The table covers 9 crystals that contain phosphorus. Its columns give the minimum optical phonon frequency, transverse speed of sound and elastic constant C13, as calculated with PET-OMat-S in UPET.

```
crystal             min. optical phonon at Γ (cm⁻¹)  transverse speed of sound (km/s)  C13 (GPa)
LiAg2PS4 (I-42m)                                 44                             1.979       38.5
TaWMoP3 (R3)                                    146                             3.568      153.8
MoP (WC type)                                   371                             4.412      146.4
Al5Sb2As2P (R3m)                                 42                             3.055       32.6
AlIn5As3P3 (P3m1)                                31                             2.514       29.2
VMnP2 (P-3m1)                                   225                             4.116      157.1
B3SbAsP (P3m1)                                  103                             4.611       40.5
Ga5Sb2As2P (R3m)                                 35                             2.580       26.0
Ca2SnPCl3 (P4/mmm)                              -37                             2.507       23.2
```

The transverse speed of sound ranges from 1.979 km/s for LiAg2PS4 to 4.611 km/s for B3SbAsP. Crystals with a higher minimum optical phonon frequency mostly have a higher transverse speed of sound as well. The tendency does not hold for LiAg2PS4 and AlIn5As3P3. The minimum optical phonon frequency of LiAg2PS4 is higher: 44 cm⁻¹ against 31 cm⁻¹. But its transverse speed of sound is lower: 1.979 km/s against 2.514 km/s.

An imaginary phonon frequency appears in the table as a negative value. Where one occurs, the structure is not stable in its present form.